### Mean nearest-neighbour distance and band gap of crystals that contain oxygen

The table below covers 15 crystals that contain oxygen and gives the mean nearest-neighbour distance and band gap of each. PBE+U calculations in SIESTA supply every value.

```
crystal     structure  mean nearest-neighbour distance (Å)  band gap (eV)
HfSiO4          F-43m                                 1.69            5.1
TaVCdO6           P-1                                 1.86            2.5
Pb3As2O8           C2                                 1.92            3.1
MnNiO3            R-3                                 1.94            1.7
TaNbCu2O6          R3                                 1.98            1.2
Ba2TiSnO6        Amm2                                 2.18            1.4
SrCaZr2O6        Imm2                                 2.17            3.6
Mg2SnO4        spinel                                 2.05            1.7
BaTi2SnO6       Fm-3m                                 2.17            1.9
TiRuO3             Cc                                 1.99            0.8
MgO         rock salt                                 2.14            4.2
MgTi2CdO6          R3                                 1.97            3.1
SrCaTi2O6        Pmm2                                 2.10            2.2
Li2NiP2O7        Imma                                 1.66            1.9
Hf2TiPb3O9       P3m1                                 2.13            2.8
```

The band gap and the mean nearest-neighbour distance show no clear relation in this table. Li2NiP2O7 shows the smallest mean nearest-neighbour distance (1.66 Å), while Ba2TiSnO6 shows the largest (2.18 Å).